I ran RPBE+D3(BJ) calculations in VASP 6.6.1 for 7 crystals of three elements and collected their volume per atom and density in the table below. The mean atomic mass needs no calculation beyond the formula itself.

| crystal | structure | volume per atom (Å³) | density (g/cm³) | mean atomic mass (u) |
|---|---|---|---|---|
| ZrBrN | Pmmn | 19.1 | 5.4 | 61.71 |
| BiClO | P4/nmm | 16.3 | 8.8 | 86.81 |
| BaZrO3 | cubic perovskite | 13.5 | 6.8 | 55.31 |
| KTaO3 | cubic perovskite | 12.0 | 7.4 | 53.61 |
| BaTiO3 | cubic perovskite | 11.6 | 6.7 | 46.64 |
| BPO4 | I-4 | 10.2 | 2.9 | 17.63 |
| LiAlH4 | P4/mmm | 8.9 | 1.2 | 6.33 |

On the whole, the mean atomic mass is higher where the volume per atom is larger. One pair that does not fit is ZrBrN (volume per atom 19.1 Å³, mean atomic mass 61.71 u) and BiClO (volume per atom 16.3 Å³, mean atomic mass 86.81 u). The volume per atom of ZrBrN is larger, and still its mean atomic mass is lower. ZrBrN has the largest volume per atom in the table, 19.1 Å³, and LiAlH4 has the smallest volume per atom, 8.9 Å³.